Calculated effective electron mass and band gap of crystals of three elements

For 6 crystals of three elements, we collect here the effective electron mass and band gap as calculated with vdW-DF-C09 using SIESTA. The geometries were taken from an earlier relaxation carried out with r2SCAN.

\begin{tabular}{lrr}
\hline
crystal & electron mass (mₑ) & band gap (eV) \\
\hline
HfGe2N4 (spinel) & 0.7 & 2.3 \\
K2SnBr6 (P2\_1/c) & 0.6 & 1.7 \\
Hf2GeN4 (Imma) & 0.4 & 0.8 \\
ZrHf3O8 (P-4m2) & 1.0 & 4.3 \\
HfPbO3 (Amm2) & 0.3 & 2.6 \\
Hf5GeN8 (R-3m) & 0.2 & 0.5 \\
\hline
\end{tabular}

- There is a general trend for the effective electron mass to be larger where the band gap is larger.
- HfPbO3 does not fit this tendency: its band gap is larger than that of K2SnBr6 (2.6 eV against 1.7 eV), yet its effective electron mass is smaller (0.3 mₑ against 0.6 mₑ).
- Of the crystals in the table, 3 contain germanium. Their mean band gap is 1.2 eV, against 2.9 eV for the others.
- Of all entries, ZrHf3O8 shows the largest band gap, 4.3 eV, and Hf5GeN8 the smallest, 0.5 eV.